**Computed density of states near the Fermi level and surface energy across a set of films with (010) faces that contain oxygen**

This table reports the density of states near the Fermi level and surface energy of 8 films with (010) faces that contain oxygen, calculated with r2SCAN using VASP.

```
crystal       crystal structure    film  DOS within 0.2 eV of the Fermi level (states/eV per atom)  surface energy (J/m²)
ScWO4(010)                 Cmmm  10.4 Å                                                      0.479                  0.823
HfWO4(010)                 Cmmm  13.9 Å                                                      0.587                  0.972
Ag3O4(010)               P2_1/c  13.8 Å                                                      0.521                  1.122
RuWO4(010)                 Cmmm  10.3 Å                                                      0.401                  1.126
AlWO4(010)               P2_1/c   6.8 Å                                                      0.428                  1.196
IrWO4(010)                 Cmmm   6.7 Å                                                      0.684                  1.227
TaNb3O8(010)               Cmmm   3.5 Å                                                      0.531                  1.364
Cd5HgO6(010)               C2/m  15.0 Å                                                      0.143                  1.500
```

No clear relation between the density of states near the Fermi level and the surface energy is apparent in this table. Among these crystals, IrWO4(010) has the highest density of states near the Fermi level, 0.684 states/eV per atom, and Cd5HgO6(010) the lowest density of states near the Fermi level, 0.143 states/eV per atom.